### Films that contain carbon and their calculated work function, density of states near the Fermi level and surface energy

Listed below are the calculated work function, density of states near the Fermi level and surface energy of 15 films that contain carbon. All values come from PBE calculations carried out in CP2K 2026.2.

```
crystal	crystal structure	film	work function (eV)	DOS within 0.2 eV of the Fermi level (states/eV per atom)	surface energy (J/m²)
SiGeC(11-20)	P3m1	6.7 Å	4.353	0.270	0.826
TiC(001)	rock salt	17.2 Å	4.516	0.124	1.676
MoC(10-10)	NiAs type	12.6 Å	4.434	0.384	2.127
ZrTa3C4(010)	P2_1/m	4.8 Å	4.039	0.643	3.507
TiMoC(100)	I-4m2	4.3 Å	3.828	0.693	2.026
ScZr2C3(001)	I4/mmm	13.8 Å	4.494	0.464	1.708
ZrTaC2(110)	P4/mmm	9.2 Å	3.638	0.227	1.434
TaNbC2(110)	P4/mmm	4.4 Å	3.464	0.394	1.730
Si2Ge3C3(11-20)	P3m1	8.2 Å	4.396	0.258	0.704
ZrNbC2(11-20)	R-3m	9.7 Å	3.513	0.381	3.152
Ti2C(11-20)	R-3m	7.7 Å	2.851	1.026	2.931
Co2C(001)	Pnnm	4.2 Å	4.416	1.832	2.827
WMoC2(100)	Imm2	5.8 Å	4.375	0.573	3.585
HfMoC(11-20)	P3m1	7.8 Å	3.365	0.774	2.707
Si4GeC(11-20)	P3m1	7.3 Å	4.720	0.185	1.181
```

On the whole, a higher density of states near the Fermi level goes together with a higher surface energy in this table. One exception concerns TiMoC(100) and ZrNbC2(11-20). The density of states near the Fermi level is higher for TiMoC(100) (0.693 states/eV per atom) than for ZrNbC2(11-20) (0.381 states/eV per atom), while the surface energy of TiMoC(100), at 2.026 J/m², is lower than that of ZrNbC2(11-20), at 3.152 J/m².

Of all crystals listed, Co2C(001) has the highest density of states near the Fermi level (1.832 states/eV per atom), while TiC(001) has the lowest (0.124 states/eV per atom). The mean density of states near the Fermi level is 0.238 states/eV per atom for the 3 crystals that contain germanium and 0.626 states/eV per atom for the others.